The table below lists the maximum shift of a host atom and gap between filled and empty levels of 15 point defects in crystals that contain sulfur, which we calculate with PBE in VASP.

```
crystal	crystal structure	defect	max. shift of a host atom (Å)	gap between filled and empty levels (eV)
Zn2SeS	R3m	Se-on-S antisite, cell of 28 atoms	0.092	1.37
Zn3Cd2S5	R3m	S-on-Cd antisite (site 1 of 2), cell of 30 atoms	0.355	1.01
MnS	R-3m	C interstitial, cell of 29 atoms	0.768	0.37
BeSO4	I-4	O vacancy, cell of 29 atoms	0.282	5.67
Sn4SeS7	R3m	F interstitial, cell of 25 atoms	0.830	0.00
ScCuS2	P3m1	Sc vacancy, cell of 35 atoms	0.089	0.00
LiAl5S8	F-43m	Al vacancy (6-fold site), cell of 27 atoms	0.858	0.36
Li3PSe2S2	Fmm2	Se-on-S antisite, cell of 32 atoms	0.137	2.19
MgZn2CdS4	Pm	S vacancy (next to 1 Cd, 2 Mg and 1 Zn), cell of 31 atoms	0.835	2.03
LiNbS2	P6_3/mmc	Li-on-Nb antisite, cell of 32 atoms	0.078	0.00
BaTiS3	Amm2	Ba interstitial, cell of 31 atoms	1.448	0.00
NaS	P-62m	Na vacancy (site 2 of 2), cell of 35 atoms	0.189	0.00
ZnHgS2	R3m	Zn-on-Hg antisite, cell of 28 atoms	0.212	0.49
Sn4Se3S5	R3m	Se-on-S antisite (site 3 of 3), cell of 24 atoms	0.013	0.62
CdHgSeS	R3m	S-on-Se antisite, cell of 28 atoms	0.100	0.00
```

Across the table, maximum shift of a host atom and gap between filled and empty levels vary without a clear pattern between them.